Each of the 7 crystals that contain iodine in the table has its elastic constant C12 and mean nearest-neighbour distance listed, as calculated with PET-OMat-S in UPET 0.3.1.

| crystal | C12 (GPa) | mean nearest-neighbour distance (Å) |
|---|---|---|
| MnZnPI (P3m1) | 54.57 | 2.5918 |
| Ni2PI (P-6m2) | 69.89 | 2.4554 |
| Li2HgI4 (P-42m) | 7.28 | 2.8043 |
| NaLaPI (P4/mmm) | 41.93 | 3.0291 |
| Ni2AsI (P-6m2) | 68.92 | 2.5123 |
| CuAuI2 (R3m) | 25.81 | 2.6627 |
| Ti2PI (P-6m2) | 54.54 | 2.6004 |

Ni2PI tops the table in elastic constant C12 with 69.89 GPa, while Li2HgI4 comes last with 7.28 GPa. In most pairs, the crystal with the higher elastic constant C12 has the smaller mean nearest-neighbour distance.

NaLaPI and Li2HgI4 go against this. The elastic constant C12 is 41.93 GPa for NaLaPI and 7.28 GPa for Li2HgI4, while the mean nearest-neighbour distance is 3.0291 Å for NaLaPI and 2.8043 Å for Li2HgI4, so NaLaPI has the larger mean nearest-neighbour distance despite its higher elastic constant C12. Averaged over the 4 crystals that contain phosphorus, the elastic constant C12 is 55.23 GPa, against 34.00 GPa for the rest.